## Computed band gap and effective hole mass across crystals that contain cobalt

The following values of band gap and effective hole mass were calculated for 13 crystals that contain cobalt with PBE, using VASP 6.6.1. The mean atomic mass is derived from the formula of each crystal and is not a calculated quantity.

| crystal | structure | band gap (eV) | mean atomic mass (u) | hole mass (mₑ) |
|---|---|---|---|---|
| NaCoO2 | R-3m | 0.9 | 28.48 | 4.35 |
| Li2NbCo3O8 | R-3m | 0.8 | 29.40 | 2.78 |
| Na2GaCoO4 | P-3m1 | 1.0 | 29.83 | 7.04 |
| ScCoO3 | R-3c | 0.4 | 30.38 | 1.93 |
| Co2O3 | R-3c | 0.5 | 33.17 | 3.91 |
| Na2HfCoO4 | C2/m | 0.4 | 43.42 | 3.49 |
| CdCo4HgO8 | F-43m | 0.5 | 48.34 | 5.77 |
| GaCo4AuS8 | F-43m | 0.5 | 54.21 | 2.56 |
| CoSbS | P2_13 | 0.5 | 70.92 | 0.50 |
| ZrCoAs | half-Heusler | 1.2 | 75.03 | 1.23 |
| Zr4Co4Sb3P | P-43m | 1.0 | 83.07 | 1.65 |
| Zr4Co4BiSb3 | P-43m | 1.0 | 97.91 | 1.34 |
| Zr4Co4Bi3Sb | P-43m | 1.0 | 112.44 | 1.22 |

The effective hole mass ranges from 0.50 mₑ for CoSbS to 7.04 mₑ for Na2GaCoO4. Across the table, the mean atomic mass generally falls as the effective hole mass rises. The tendency does not hold for CdCo4HgO8 and Li2NbCo3O8. Although CdCo4HgO8 has the larger effective hole mass, 5.77 mₑ compared with 2.78 mₑ, its mean atomic mass of 48.34 u is higher than the 29.40 u of Li2NbCo3O8. Although ZrCoAs and Zr4Co4Bi3Sb differ little in effective hole mass, with 1.23 mₑ and 1.22 mₑ, the mean atomic mass is 75.03 u for ZrCoAs and 112.44 u for Zr4Co4Bi3Sb.

Measured band gaps are usually larger than those obtained with PBE.